## Electron affinity, minimum direct gap and ionisation energy of single layers that contain selenium

The table below lists the electron affinity, minimum direct gap and ionisation energy of 16 single layers that contain selenium, which I calculated with r2SCAN+rVV10 in VASP. I used structures that had been relaxed beforehand with rev-vdW-DF2.

| crystal | electron affinity (eV) | minimum direct gap (eV) | ionisation energy (eV) |
|---|---|---|---|
| Sn2TeSe | 3.39 | 0.864 | 4.3 |
| SnSe | 3.32 | 1.163 | 4.5 |
| Sn2SeS | 3.35 | 1.322 | 4.5 |
| GeSe | 3.34 | 1.259 | 4.6 |
| Ge4SeS3 | 3.40 | 1.432 | 4.8 |
| GeSnSe2 | 3.92 | 1.385 | 4.9 |
| WTeSe | 3.70 | 1.309 | 5.0 |
| Sb4Te5Se | 4.29 | 0.996 | 5.1 |
| WSe2 | 3.57 | 1.742 | 5.3 |
| Sb2Se3 | 4.36 | 1.067 | 5.4 |
| WMoSe4 | 3.82 | 1.617 | 5.4 |
| MgIn2Se4 | 4.44 | 1.184 | 5.6 |
| Ti2Tl2AsPSe10 | 4.79 | 1.272 | 5.9 |
| Sc2Ge2Se5 | 4.91 | 1.137 | 6.0 |
| ZrSn2Se6 | 5.66 | 1.083 | 6.2 |
| PtSnSe4 | 4.60 | 1.653 | 6.2 |

Of all the crystals in the table, ZrSn2Se6 came out with the largest electron affinity, 5.66 eV, while SnSe came out with the smallest electron affinity, 3.32 eV. There was a general tendency for a larger electron affinity to go with a higher ionisation energy. This did not hold for GeSnSe2 compared with WSe2. With a larger electron affinity of 3.92 eV against 3.57 eV, GeSnSe2 still had a lower ionisation energy, 4.9 eV against 5.3 eV. Sn2TeSe and GeSe broke the trend as well: Sn2TeSe had the larger electron affinity (3.39 eV against 3.34 eV), yet its ionisation energy was lower than that of GeSe (4.3 eV against 4.6 eV).